Crystals of space group Pm that contain germanium: formation energy, lattice parameter b and mean nearest-neighbour distance

Below are the formation energy, lattice parameter b and mean nearest-neighbour distance of 8 crystals of space group Pm that contain germanium. None of these values is measured: each was calculated with vdW-DF-cx, using SIESTA 5.4.2.

```
crystal	formation energy (eV/atom)	b (Å)	mean nearest-neighbour distance (Å)
TiNi3Si3Ge	-0.3691	3.0120	2.3718
Co2Ni2SiGe3	-0.3196	3.2832	2.3217
ZrTi3Si3Ge	-0.7960	3.6592	2.5284
TiPd3Si3Ge	-0.4524	3.1130	2.5076
Ni2PtSi2Ge	-0.3706	3.3478	2.4102
Ge4Se3S	-0.3581	3.8679	2.5704
Ni4SiGe3	-0.3302	3.4155	2.3337
InAg9AuGe	-0.0010	4.1162	2.8843
```

- As the mean nearest-neighbour distance becomes larger, the lattice parameter b mostly becomes larger too, with some exceptions.
- TiPd3Si3Ge and Ni4SiGe3 go against this tendency. The mean nearest-neighbour distance is larger for TiPd3Si3Ge (2.5076 Å) than for Ni4SiGe3 (2.3337 Å), whereas the lattice parameter b of TiPd3Si3Ge, 3.1130 Å, is smaller than that of Ni4SiGe3, 3.4155 Å.
- At the top of the range for mean nearest-neighbour distance is InAg9AuGe, with 2.8843 Å. At the bottom is Co2Ni2SiGe3, with 2.3217 Å.